Table of band gap, shear modulus, formation energy and electronic permittivity for crystals that contain silicon

This table holds the band gap, shear modulus, formation energy and electronic permittivity of 10 crystals that contain silicon. The numbers come from LDA calculations run in VASP. LDA tends to give band gaps that are too small compared with measurements.

```
crystal,structure,band gap (eV),shear modulus (GPa),formation energy (eV/atom),electronic relative permittivity
HfSiO4,Cmmm,1.761,143.06,-3.385,4.3
Mg2SiGeO6,R3,4.937,119.76,-2.871,3.4
ScTaSi2O8,I-4m2,3.704,115.26,-3.377,4.4
LuTaSi2O8,I-4m2,3.545,108.51,-3.380,4.2
SiSn3C4,P-43m,1.698,105.70,0.575,8.9
MgSiO3,C2/m,4.678,91.78,-3.183,3.0
SnSiO4,I-4m2,2.125,71.81,-2.396,3.6
Si2CO6,C2,6.267,60.76,-2.507,2.8
SiO2,P4_12_12,5.505,35.93,-3.138,2.3
SnSiO4,Pc,2.673,25.02,-2.367,3.0
```

Crystals with a higher electronic permittivity tend to have a higher shear modulus as well. Not all crystals follow it. SiSn3C4 has a higher electronic permittivity than Mg2SiGeO6, 8.9 versus 3.4. Its shear modulus, however, is lower: 105.70 GPa versus 119.76 GPa. The shear modulus spans from 25.02 GPa for SnSiO4 (Pc) to 143.06 GPa for HfSiO4.